### Densities of states near the Fermi level of crystals of space group P-3m1

Calculated values of the densities of states near the Fermi level are reported for 9 crystals of space group P-3m1. ABINIT was used throughout, with PBE as the method. The mean atomic mass is included for reference and is derived from the chemical formula rather than from the calculations.

\begin{tabular}{lrr}
\hline
crystal & DOS within 0.2 eV of the Fermi level (states/eV per atom) & mean atomic mass (u) \\
\hline
TaRu3N4 & 0.784 & 67.5 \\
AlIn2P3 & 0.481 & 58.3 \\
Pt2Si3 & 0.445 & 94.9 \\
Co2NiSn6 & 0.442 & 98.8 \\
Co2NiGe6 & 0.367 & 68.0 \\
Ge2C & 0.255 & 52.4 \\
Co2NiSi6 & 0.230 & 38.3 \\
LiAl2AgSi2 & 0.165 & 37.5 \\
CaAl2Si2 & 0.133 & 30.0 \\
\hline
\end{tabular}

In most cases, the mean atomic mass is higher where the density of states near the Fermi level is higher. This tendency does not hold for TaRu3N4 and Co2NiSn6. Although TaRu3N4 has the higher density of states near the Fermi level of the two (0.784 states/eV per atom against 0.442 states/eV per atom), its mean atomic mass, 67.5 u, is lower than that of Co2NiSn6, 98.8 u. Down the group, the density of states near the Fermi level increases monotonically: Co2NiSi6 0.230 states/eV per atom, Co2NiGe6 0.367 states/eV per atom, Co2NiSn6 0.442 states/eV per atom. The mean density of states near the Fermi level amounts to 0.243 states/eV per atom for the 4 crystals that contain silicon and to 0.466 states/eV per atom for the others. Of all entries, TaRu3N4 shows the highest density of states near the Fermi level (0.784 states/eV per atom) and CaAl2Si2 the lowest (0.133 states/eV per atom).